The band gap and formation energy of 8 crystals of space group C2 that contain germanium appear in the table that follows. They come from calculations with r2SCAN, carried out in VASP. The mean atomic mass column is obtained from the formula alone, not from the computed results.

| crystal | mean atomic mass (u) | band gap (eV) | formation energy (eV/atom) |
|---|---|---|---|
| SiGeSe2S2 | 54 | 2.146 | -0.493 |
| Si3Ge5Sn2 | 68 | 0.711 | 0.042 |
| Si3Ge | 39 | 0.000 | 0.194 |
| ZrTi2NbSi6Ge2 | 49 | 0.000 | -0.471 |
| ZrTi3Si4Ge4 | 53 | 0.000 | -0.440 |
| TiVSi2Ge2 | 50 | 0.000 | -0.330 |
| TiNbSi2Ge2 | 57 | 0.000 | -0.420 |
| TiTaSi2Ge2 | 72 | 0.000 | -0.364 |

In this table there is no clear relation between the formation energy and the band gap. Going down the group, the formation energy does not change monotonically: TiVSi2Ge2 -0.330 eV/atom, TiNbSi2Ge2 -0.420 eV/atom, TiTaSi2Ge2 -0.364 eV/atom.